Crystals of space group I-4 that contain oxygen compared by band gaps

This table covers 10 crystals of space group I-4 that contain oxygen. Its columns hold the band gaps, which we obtain from HSE06 calculations in the unnamed plane-wave code. All structures here are relaxed beforehand with PBEsol. The column of mean atomic mass needs no calculation. We read it off the formula.

| crystal | mean atomic mass (u) | band gap (eV) |
|---|---|---|
| ScPO4 | 23 | 6.737 |
| GaPO4 | 27 | 6.734 |
| LiGeBO4 | 22 | 6.673 |
| SrCaTiPbO6 | 48 | 3.214 |
| SrMgMoPbO6 | 51 | 3.075 |
| KAuRe2O8 | 61 | 2.806 |
| NaAuRe2O8 | 60 | 2.578 |
| NaInRe2O8 | 53 | 2.274 |
| CuAuRe2O8 | 63 | 2.021 |
| SrCaZrRuO6 | 42 | 0.000 |

Where the mean atomic mass is higher, the band gap tends to be smaller. KAuRe2O8 and SrCaZrRuO6 break the tendency. The mean atomic mass is higher for KAuRe2O8 (61 u, against 42 u), while the band gap is larger for KAuRe2O8 (2.806 eV, against 0.000 eV).

The band gap is largest for ScPO4 and smallest for SrCaZrRuO6: 6.737 eV against 0.000 eV. The mean band gap comes to 2.096 eV for the 3 crystals that contain strontium, against 4.260 eV for the rest.